**Band gaps of crystals that contain hafnium**

Values of band gaps were computed with GLLB-SC in GPAW for 21 crystals that contain hafnium. They are listed below. All structures used here had previously been relaxed with PBEsol. The mean atomic mass is not a result of the calculations. It follows directly from the chemical formula.

| crystal | structure | band gap (eV) | mean atomic mass (u) |
|---|---|---|---|
| CaHfAl2O6 | R32 | 6.65 | 37 |
| HfTi3O8 | C222 | 4.49 | 38 |
| HfTi3O8 | I-42m | 4.58 | 38 |
| Zr2HfTiO8 | I-4 | 5.71 | 45 |
| HfSiO4 | I4_1/amd | 8.88 | 45 |
| BaHfAl2O6 | R32 | 5.76 | 47 |
| HfTiO4 | I4_1/amd | 6.18 | 48 |
| ZrHf2TiO8 | I-4 | 5.71 | 52 |
| HfAl2PbO6 | I-42m | 4.17 | 54 |
| ZrHfO4 | Pmmn | 7.37 | 56 |
| HfTiS4 | I-4 | 3.01 | 59 |
| SrHfO3 | P4/mbm | 6.80 | 63 |
| ZrHf3O8 | Pmm2 | 7.59 | 63 |
| ZrHf3O8 | P-42m | 7.61 | 63 |
| Ba2ZrHfO6 | Fm-3m | 6.40 | 64 |
| ZrHfS4 | P2_1/m | 1.86 | 66 |
| HfO2 | Pbcn | 7.96 | 70 |
| Ba2HfO4 | I4/mmm | 6.29 | 74 |
| Hf5GeN8 | Pm | 2.80 | 77 |
| HfC | zinc blende | 1.14 | 95 |
| HfGeTe4 | Cmc2_1 | 0.53 | 127 |

Comparing the mean atomic mass with the band gap for these crystals gives no clear relation. The largest band gap in the table is that of HfSiO4, 8.88 eV, and the smallest is that of HfGeTe4, 0.53 eV. For the 16 crystals that contain oxygen, the mean band gap is 6.38 eV. The rest have a mean of 1.87 eV.